How point defects in crystals that contain niobium compare in outward shift of the neighbours, defect formation energy, maximum atomic spin moment and density of states near the Fermi level

Here we compare 6 point defects in crystals that contain niobium by their outward shift of the neighbours, defect formation energy, maximum atomic spin moment and density of states near the Fermi level. Every value comes from a PBEsol calculation in VASP 6.6.1.

```
crystal,crystal structure,defect,mean outward shift of neighbours (Å),defect formation energy (eV),max. spin moment of an atom (μB),DOS within 0.4 eV of the Fermi level (states/eV per atom)
NbCo4W,F-43m,"W-on-Co antisite, cell of 24 atoms",0.034,0.70,0.00,1.44
TiNbCo4,F-43m,"Ti-on-Nb antisite, cell of 24 atoms",-0.010,-0.43,0.23,1.44
NbFeB,P-62m,"B vacancy (6-fold site), cell of 26 atoms",0.113,2.04,0.32,0.53
Ti2NbMoN4,P3m1,"N vacancy (next to 3 Nb and 3 Ti), cell of 31 atoms",0.052,3.68,0.39,0.52
TaNbCo4,F-43m,"Co-on-Ta antisite, cell of 24 atoms",-0.046,0.75,0.98,1.44
Sr2NbRuO6,I4/m,"O vacancy (6-fold site), cell of 29 atoms",-0.084,4.98,1.08,0.32
```

Sort the crystals by density of states near the Fermi level, and their defect formation energies mostly run the other way. The mean defect formation energy reaches 0.34 eV in the 3 crystals that contain cobalt and 3.57 eV in the remaining crystals. The O vacancy in Sr2NbRuO6 has the highest defect formation energy in the table, 4.98 eV, while the Ti-on-Nb antisite in TiNbCo4 has the lowest, -0.43 eV.

These are neutral defects, with energies given for atoms exchanged with the pure elements.